Results for oxygen interstitials: maximum shift of a host atom and gap between filled and empty levels

The table lists maximum shift of a host atom and gap between filled and empty levels for 9 oxygen interstitials, calculated with PBE in the unnamed plane-wave code.

```
crystal,crystal structure,defect,max. shift of a host atom (Å),gap between filled and empty levels (eV)
Cu2O,Pn-3m,"O interstitial, cell of 25 atoms",0.38,0.000
GaInCu2O4,P-6m2,"O interstitial, cell of 49 atoms",0.19,0.143
TiPtSn,half-Heusler,"O interstitial, cell of 25 atoms",0.23,0.210
MgZn2Cd3O6,P3m1,"O interstitial, cell of 37 atoms",0.64,0.294
AlGaIn2N4,I-4,"O interstitial, cell of 33 atoms",0.64,0.672
SnO2,P4_2/mnm,"O interstitial, cell of 25 atoms",0.73,0.779
In2Ge2O7,Fd-3m,"O interstitial, cell of 45 atoms",0.94,1.299
SiGe5N8,Pm,"O interstitial, cell of 29 atoms",0.46,1.864
BaTiO3,R3m,"O interstitial, cell of 36 atoms",0.81,2.300
```

As a rule, where the gap between filled and empty levels is larger, the maximum shift of a host atom is larger too. Compare the O interstitial in SiGe5N8 with the O interstitial in SnO2: the gap between filled and empty levels of the O interstitial in SiGe5N8 is larger at 1.864 eV (against 0.779 eV), but its maximum shift of a host atom of 0.46 Å is smaller than the 0.73 Å of the O interstitial in SnO2. Of all entries, the O interstitial in GaInCu2O4 shows the smallest maximum shift of a host atom, 0.19 Å, and the O interstitial in In2Ge2O7 the largest maximum shift of a host atom, 0.94 Å.